## Minimum direct gaps of crystals of three elements

For 8 crystals of three elements we calculated the minimum direct gaps with TPSS, using VASP. The results are collected in the table below. All calculations were carried out on structures relaxed beforehand with PBEsol. Mean atomic masses were computed from the chemical formulae and do not depend on the calculations.

| crystal | structure | minimum direct gap (eV) | mean atomic mass (u) |
|---|---|---|---|
| GePb2Te3 | P3m1 | 0.545 | 144.97 |
| Ta3NbO10 | P4mm | 1.383 | 56.84 |
| TaNbO5 | Pm | 2.521 | 50.55 |
| ZrTiO4 | P2_1 | 2.755 | 33.85 |
| SrSO3 | P2_1/m | 4.623 | 33.54 |
| Si3Ge2C5 | R3m | 2.979 | 28.96 |
| Sc2AlN3 | P-3m1 | 1.874 | 26.49 |
| ScAl3O6 | R3 | 5.429 | 22.19 |

- Of the crystals considered, ScAl3O6 has the largest minimum direct gap, at 5.429 eV, whereas GePb2Te3, at 0.545 eV, has the smallest.
- Broadly speaking, the mean atomic mass and the minimum direct gap move in opposite directions: where the former is higher, the latter is usually smaller.
- This tendency is not without exceptions. ZrTiO4 has a higher mean atomic mass than Sc2AlN3 (33.85 u against 26.49 u), yet its minimum direct gap is larger (2.755 eV against 1.874 eV).
- The 5 crystals that contain oxygen have a mean minimum direct gap of 3.342 eV, compared with 1.799 eV for the remainder.